## Density of states near the Fermi level and work function across films that contain silicon

This table covers 7 films that contain silicon. Its columns give the density of states near the Fermi level and work function, computed with PW91 using VASP. The structures were relaxed beforehand. That was done with PBEsol.

```
crystal        crystal structure                     film  DOS within 0.2 eV of the Fermi level (states/eV per atom)  work function (eV)
NiPtSiGe(100)             Pmn2_1                    3.5 Å                                                       0.62                 4.9
Ni2SiGe(110)                Pmm2                    9.0 Å                                                       0.29                 4.7
TiTaSi4(010)                Amm2                    7.1 Å                                                       0.46                 4.7
NbSi2(0001)               P6_222                    4.4 Å                                                       0.56                 4.4
AlPt4Si3(100)                  –  11 Å, Al at the surface                                                       0.45                 4.3
TaWSi4(010)                 Cmmm                    8.0 Å                                                       0.38                 4.3
LaFeSi(100)                    –   8 Å, La at the surface                                                       1.19                 3.2
```

NiPtSiGe(100) has the largest work function here, 4.9 eV. LaFeSi(100) has the smallest, 3.2 eV. The work function and the density of states near the Fermi level do not track each other here. Knowing one tells you little about the other.